# Bismuth-doped crystals that contain oxygen: calculated maximum atomic spin moment and gap between filled and empty levels

The table below lists maximum atomic spin moment and gap between filled and empty levels for 11 bismuth-doped crystals that contain oxygen. All values were calculated with r2SCAN in VASP 6.6.1. Structural relaxation was done separately, with PBEsol.

```
crystal     crystal structure                                                             defect  max. spin moment of an atom (μB)  gap between filled and empty levels (eV)
HfSiGeSnO8               Imm2                                         Bi-doped, cell of 48 atoms                             0.151                                       0.0
ZrO2                     Ccce  Bi-doped, +2% biaxial strain in the (110) plane, cell of 24 atoms                             0.172                                       0.4
Si2GeSnO8                  Pm                                         Bi-doped, cell of 48 atoms                             0.175                                       0.2
TiSiO4                  F-43m                                         Bi-doped, cell of 24 atoms                             0.177                                       0.8
Sr3HfTi2O9               Cmmm                                         Bi-doped, cell of 30 atoms                             0.198                                       0.3
Li2TiSiO5              P4/nmm                                         Bi-doped, cell of 36 atoms                             0.219                                       0.4
SiGeO4                 C222_1                                         Bi-doped, cell of 24 atoms                             0.259                                       0.9
V2Pb3O8                    C2                                         Bi-doped, cell of 26 atoms                             0.291                                       0.0
Y2Si2O7                  C2/m                                         Bi-doped, cell of 33 atoms                             0.328                                       1.0
VCr2O6               P4_2/mnm                                         Bi-doped, cell of 36 atoms                             2.482                                       0.0
TiMnO3                    R3c                                         Bi-doped, cell of 40 atoms                             4.387                                       0.0
```

At the two ends of the maximum atomic spin moment range sit Bi-doped TiMnO3, with 4.387 μB, and Bi-doped HfSiGeSnO8, with 0.151 μB. We find no clear connection between the gap between filled and empty levels and the maximum atomic spin moment in this set. On average, the maximum atomic spin moment is 0.218 μB for the 6 crystals that contain silicon and 1.506 μB for the others.